The calculations cover 9 crystals of three elements. They were run with r2SCAN in VASP. The table collects the resulting band gaps. Structure relaxation was done separately, with PBE. The mean atomic mass follows from the formula, not from the calculations.

| crystal | structure | band gap (eV) | mean atomic mass (u) |
|---|---|---|---|
| Co3Pt2W5 | P4/mmm | 0.00 | 148.6 |
| Na2In3Pb3 | Pmmm | 0.00 | 126.5 |
| GaIn2Te3 | Immm | 0.00 | 113.7 |
| Cs2SnCl6 | Fm-3m | 3.10 | 66.4 |
| MnNiAs2 | P-3m1 | 0.00 | 65.9 |
| AlIn3P4 | R3m | 1.36 | 61.9 |
| ZrSn3O8 | P-4m2 | 2.57 | 47.9 |
| ZrGeO4 | Pc | 3.99 | 38.0 |
| LuAl3O6 | R-3 | 5.46 | 35.2 |

Look at the band gap and the mean atomic mass side by side. Where the band gap is larger, the mean atomic mass is mostly lower. An exception appears with Cs2SnCl6 and AlIn3P4. Of the two, Cs2SnCl6 has the larger band gap: 3.10 eV versus 1.36 eV. Its mean atomic mass, however, is higher: 66.4 u versus 61.9 u. The 3 crystals that contain oxygen have a mean band gap of 4.01 eV. The others have a mean of 0.74 eV.